### The minimum direct gaps of crystals that contain tin

For 9 crystals that contain tin, the minimum direct gaps were calculated with PBE, using PySCF 2.15.1. The results are collected in the table that follows. All structures entered the calculations already relaxed, the relaxation having been done with LDA. The column for mean atomic mass stands apart from the others, since it is obtained from the formula alone.

| crystal | minimum direct gap (eV) | mean atomic mass (u) |
|---|---|---|
| TiSnO3 (cubic perovskite) | 1.014 | 43 |
| SrCaSn2O6 (Imm2) | 2.444 | 46 |
| SnO2 (rutile) | 1.036 | 50 |
| SnO2 (Fd-3m) | 1.655 | 50 |
| Ba2TiSnO6 (Fm-3m) | 3.107 | 54 |
| Ba2ZrSnO6 (Fm-3m) | 4.349 | 58 |
| HfSnO4 (Cmmm) | 2.443 | 60 |
| SnS2 (I-42d) | 1.718 | 61 |
| MoSn2 (P6_222) | 0.330 | 111 |

The largest minimum direct gap in the table belongs to Ba2ZrSnO6 (4.349 eV), the smallest to MoSn2 (0.330 eV). The mean atomic mass does not appear to follow the minimum direct gap in any recognisable way here.